**Band gaps for a set of crystals that contain tellurium**

For 13 crystals that contain tellurium, the band gaps were calculated with PBEsol+D3(BJ) using GPAW. The results are given in the table. The structures used in these calculations had previously been relaxed with r2SCAN+D3(BJ). The mean atomic mass in the table is determined by the composition alone and is not an output of the calculations. It cannot be concluded from these calculations that all of the crystals can be made. Some have not been realized outside computation.

```
crystal      structure  mean atomic mass (u)  band gap (eV)
GaBiTeSe2         P3m1                112.85          0.000
Bi2Te3            R-3m                160.15          0.350
Bi3SbTe5S           Cm                141.88          0.230
SnTeSe            P3m1                108.43          0.000
Sn2Te3S             Cm                108.71          0.000
Bi5AsTe5Se4       P3m1                138.25          0.150
Ga2InTeSe2          Cm                 89.97          0.429
Ga3InTe2SeS         Cm                 86.28          0.343
Ga2Ag2TeSe3       P3m1                 89.96          0.000
Ga4Te2SeS           Cm                 80.64          0.515
Na2Ga2TeSe3       P3m1                 68.74          0.000
BiSbTe2Se           Cm                132.98          0.232
TeH2O3              P1                 29.60          3.467
```

In this set of crystals, the band gap does not follow the mean atomic mass in any clear way. For the 9 crystals that contain selenium, the mean band gap is 0.185 eV. For the remaining crystals it is 1.012 eV.